### Elastic constant C44 and shear modulus for a set of crystals that contain nitrogen

The table below lists elastic constant C44 and shear modulus for 9 crystals that contain nitrogen, all calculated at the PET-OMAD-S level with UPET 0.3.1. Some of these crystals exist only on paper, and calculations like these do not tell whether all of them can be made.

```
crystal,structure,C44 (GPa),shear modulus (GPa)
Ga3As2N,P3m1,35.3,36
GaIn4As4N,I-4m2,35.6,29
GaIn3N4,P-4m2,80.4,57
GaIn2N3,I-4m2,85.2,62
ScAl2GaN4,P-42m,99.9,75
Zr3Hf3RuN7,I4mm,103.7,142
Zr5C2N3,R-3m,172.1,147
Hf6NbC4N3,R3m,191.9,161
Hf2TiCN2,P3m1,195.2,168
```

Among these crystals, Hf2TiCN2 has the highest elastic constant C44 (195.2 GPa) and Ga3As2N the lowest (35.3 GPa). Looking across the table, elastic constant C44 and shear modulus tend to rise together, although the trend is not strict. The trend does not hold for GaIn4As4N and Ga3As2N. Although GaIn4As4N has the higher elastic constant C44 (35.6 GPa against 35.3 GPa), its shear modulus is lower: 29 GPa against 36 GPa. For the rest of the table the mean elastic constant C44 is 73.4 GPa, whereas the 3 crystals that contain carbon average 186.4 GPa.